Lattice parameter b, transverse speed of sound and lattice parameter c of crystals of space group Amm2

All values in this table were calculated with Stillinger-Weber, using LAMMPS. It covers the lattice parameter b, transverse speed of sound and lattice parameter c of 10 crystals of space group Amm2.

| crystal | b (Å) | transverse speed of sound (km/s) | c (Å) |
|---|---|---|---|
| Zn4TeS3 | 7.93 | 2.78 | 11.21 |
| ZnCd2HgS4 | 8.14 | 2.46 | 11.42 |
| Zn4TeSe2S | 8.10 | 2.59 | 11.48 |
| Zn4Te2SeS | 8.23 | 2.51 | 11.77 |
| ZnCd3Se3S | 8.34 | 2.48 | 11.78 |
| ZnCd3TeSe3 | 8.57 | 2.25 | 12.15 |
| CdHg3TeSeS2 | 8.50 | 1.71 | 12.20 |
| Cd4Te2SeS | 8.74 | 2.12 | 12.55 |
| ZnCd3Te3Se | 8.88 | 1.96 | 12.57 |
| Hg8Te6SeS | 8.96 | 1.39 | 12.66 |

Of all entries, Zn4TeS3 had the highest transverse speed of sound (2.78 km/s) and Hg8Te6SeS the lowest (1.39 km/s). Crystals with a higher transverse speed of sound generally had a smaller lattice parameter c. Zn4Te2SeS and ZnCd2HgS4 went against this trend. Zn4Te2SeS had the higher transverse speed of sound of the two (2.51 km/s against 2.46 km/s), yet its lattice parameter c was larger: 11.77 Å against 11.42 Å. A mean transverse speed of sound of 2.43 km/s was found for the 7 crystals that contain zinc, compared with 1.74 km/s for the remainder.